Calculations with PBE in VASP give the formation energy, volume per atom and density of states near the Fermi level shown here. The set holds 7 crystals that contain sulfur. Mean atomic mass needs no calculation. The formula alone gives it.

```
crystal     structure  mean atomic mass (u)  formation energy (eV/atom)  volume per atom (Å³)  DOS within 0.2 eV of the Fermi level (states/eV per atom)
TaSO             Cmmm                    76                      -1.665                15.609                                                       0.51
In2SnTe2S2      I-4m2                    95                      -0.222                28.348                                                       0.26
TaSnS8           P422                    56                      -0.261                22.355                                                       0.20
LaFeSO2        P4/mmm                    52                      -1.707                14.435                                                       0.58
InS         rock salt                    73                      -0.396                23.048                                                       0.51
Cd3Te2S         P-3m1                   104                      -0.313                26.067                                                       0.30
CdNiS2            R3m                    59                      -0.312                20.836                                                       0.70
```

The largest volume per atom belongs to In2SnTe2S2 (28.348 Å³). The smallest volume per atom belongs to LaFeSO2 (14.435 Å³). As a rule, a larger volume per atom goes with a higher mean atomic mass. Some crystals may not follow it. Not every crystal fits. TaSnS8 has a larger volume per atom than TaSO (22.355 Å³ against 15.609 Å³), but a lower mean atomic mass (56 u against 76 u).